Values of defect formation energy, outward shift of the neighbours and maximum shift of a host atom in point defects in crystals that contain bismuth

The table below lists the defect formation energy, outward shift of the neighbours and maximum shift of a host atom of 8 point defects in crystals that contain bismuth, all calculated with SevenNet-0 in SevenNet 0.13.0.

```
crystal        crystal structure                                                       defect  defect formation energy (eV)  mean outward shift of neighbours (Å)  max. shift of a host atom (Å)
Li2NbBiO6                     R3                                 Bi vacancy, cell of 39 atoms                          4.93                                 0.477                          0.933
Bi2SeO2                   I4/mmm                          Se-on-Bi antisite, cell of 25 atoms                          2.69                                 0.034                          0.341
Sc3BiTe3Se2S                   –  Se vacancy (next to 2 Bi and 4 Sc), sheet, cell of 19 atoms                          2.10                                 0.026                          0.426
Bi2Sb2Te2SeS3                  –             S vacancy (site 1 of 3), sheet, cell of 19 atoms                          0.98                                 0.044                          0.209
BiSbTe2Se                      –                   Te-on-Bi antisite, sheet, cell of 20 atoms                          0.85                                 0.014                          0.165
Bi2Sb4Te9                      –     Sb-on-Te antisite (site 3 of 9), sheet, cell of 30 atoms                          0.71                                -0.053                          0.107
BiSbTe3                        –                   Sb-on-Bi antisite, sheet, cell of 20 atoms                          0.29                                -0.050                          0.086
LiBiSe2                     R-3m                          Li-on-Bi antisite, cell of 28 atoms                         -0.47                                -0.049                          0.229
```

Broadly, where the outward shift of the neighbours is larger, the defect formation energy is higher too. The trend does not hold for the Li-on-Bi antisite in LiBiSe2 and the Sb-on-Te antisite in Bi2Sb4Te9. Although the outward shift of the neighbours of the Li-on-Bi antisite in LiBiSe2 is larger (-0.049 Å versus -0.053 Å), its defect formation energy (-0.47 eV) is lower than that of the Sb-on-Te antisite in Bi2Sb4Te9 (0.71 eV). At the top end of the outward shift of the neighbours values sits the Bi vacancy in Li2NbBiO6 with 0.477 Å. At the bottom end is the Sb-on-Te antisite in Bi2Sb4Te9 with -0.053 Å. Of the crystals listed, 5 contain tellurium. Their outward shift of the neighbours averages -0.004 Å, against 0.154 Å for the remaining ones.